## Films that contain sodium: band gap, ionisation energy and electron affinity

Here are 8 films that contain sodium. The band gap, ionisation energy and electron affinity in each row come from PBE calculations run in SIESTA.

```
crystal,crystal structure,film,band gap (eV),ionisation energy (eV),electron affinity (eV)
Na3Li3Bi2(11-20),P-6m2,13.0 Å,0.175,3.215,3.0
Na2Au2TeSe(010),Amm2,4.7 Å,0.742,3.624,2.9
Na2Nb2SeO5(10-11),–,"9 Å, Se at the surface",2.415,6.046,3.6
Na2S(110),antifluorite,13.9 Å,2.250,4.217,2.0
NaNbO3(10-11),–,"9 Å, O at the surface",3.732,6.107,2.4
NaSbSeS(11-20),R3m,4.1 Å,1.867,4.617,2.8
Na4VSbAs4(010),I222,7.0 Å,0.294,3.563,3.3
Na3Ag2F5(010),Immm,7.3 Å,1.574,4.848,3.3
```

The band gap ranges from 0.175 eV for Na3Li3Bi2(11-20) up to 3.732 eV for NaNbO3(10-11). Crystals with a larger band gap mostly have a higher ionisation energy too. Na2S(110) and Na3Ag2F5(010) go against this. Na2S(110) has the larger band gap, 2.250 eV to 1.574 eV, while its ionisation energy of 4.217 eV is lower than the 4.848 eV of Na3Ag2F5(010).